MACE 0.3.16 was used with MACE-MPA-0 for all entries. The table holds elastic constant C11, elastic constant C33 and density. It covers 11 crystals of space group P6_3/mmc that contain niobium.

```
crystal   C11 (GPa)  C33 (GPa)  density (g/cm³)
Nb2SiAs      215.04      234.9             6.91
MgNb2        125.29      279.2             6.34
Nb2BAs       315.30      318.8             7.61
Nb2RuC       340.94      318.8             8.79
Nb2SbC       276.22      319.7             8.24
Nb2Hg        218.47      325.7            11.39
Nb4Al3C6     454.56      340.2             5.86
NbNi3        366.43      356.1             8.98
Nb3AlC2      364.95      363.5             6.68
NbPt3        427.46      415.4            17.74
NbMnC2       422.15      590.0             7.24
```

Among these crystals, NbPt3 has the highest density. Nb4Al3C6 has the lowest one. There is no clear trend between the density and the elastic constant C33. High and low values are mixed.